The table below lists the maximum zone-centre phonon frequency without LO shift, elastic constant C13 and minimum optical phonon frequency of 11 crystals that contain lithium. All values were calculated with PET-OMat-S+D3(BJ) in UPET 0.3.1.

```json
[
  {"crystal": "Li2TaSbO6 (R3)", "max. phonon at Γ, no LO shift (cm⁻¹)": 848.14, "C13 (GPa)": 100, "min. optical phonon at Γ (cm⁻¹)": 161.54},
  {"crystal": "Li2CdSnS4 (I-42m)", "max. phonon at Γ, no LO shift (cm⁻¹)": 402.05, "C13 (GPa)": 34, "min. optical phonon at Γ (cm⁻¹)": 69.80},
  {"crystal": "LiInCl4 (R-3m)", "max. phonon at Γ, no LO shift (cm⁻¹)": 345.48, "C13 (GPa)": 28, "min. optical phonon at Γ (cm⁻¹)": -98.61},
  {"crystal": "LiGeBS4 (I-4)", "max. phonon at Γ, no LO shift (cm⁻¹)": 666.00, "C13 (GPa)": 40, "min. optical phonon at Γ (cm⁻¹)": 116.18},
  {"crystal": "LiAgCl2 (R3m)", "max. phonon at Γ, no LO shift (cm⁻¹)": 368.29, "C13 (GPa)": 26, "min. optical phonon at Γ (cm⁻¹)": 29.93},
  {"crystal": "Li2HCl (R-3m)", "max. phonon at Γ, no LO shift (cm⁻¹)": 800.16, "C13 (GPa)": 10, "min. optical phonon at Γ (cm⁻¹)": 225.78},
  {"crystal": "NaLi5Bi2 (P3m1)", "max. phonon at Γ, no LO shift (cm⁻¹)": 382.64, "C13 (GPa)": 5, "min. optical phonon at Γ (cm⁻¹)": 37.41},
  {"crystal": "Li2WSnO6 (R3)", "max. phonon at Γ, no LO shift (cm⁻¹)": 844.39, "C13 (GPa)": 94, "min. optical phonon at Γ (cm⁻¹)": 158.68},
  {"crystal": "LiGa2AgS4 (I-42m)", "max. phonon at Γ, no LO shift (cm⁻¹)": 430.52, "C13 (GPa)": 46, "min. optical phonon at Γ (cm⁻¹)": 59.29},
  {"crystal": "LiMg6InO8 (P4/mmm)", "max. phonon at Γ, no LO shift (cm⁻¹)": 662.95, "C13 (GPa)": 97, "min. optical phonon at Γ (cm⁻¹)": 134.69},
  {"crystal": "LiInTe2 (R3m)", "max. phonon at Γ, no LO shift (cm⁻¹)": 386.56, "C13 (GPa)": 14, "min. optical phonon at Γ (cm⁻¹)": 25.52}
]
```

Li2TaSbO6 has the highest maximum zone-centre phonon frequency without LO shift in the table (848.14 cm⁻¹), and LiInCl4 the lowest (345.48 cm⁻¹). Crystals with a higher minimum optical phonon frequency mostly have a higher maximum zone-centre phonon frequency without LO shift as well, though this is a tendency and not a strict rule. Compare Li2CdSnS4 with LiGa2AgS4. Although Li2CdSnS4 has the higher minimum optical phonon frequency (69.80 cm⁻¹ versus 59.29 cm⁻¹), its maximum zone-centre phonon frequency without LO shift of 402.05 cm⁻¹ is lower than the 430.52 cm⁻¹ of LiGa2AgS4. Some entries in the phonon table are negative. Read these as imaginary frequencies, which tell us that the structure in its present form is not stable.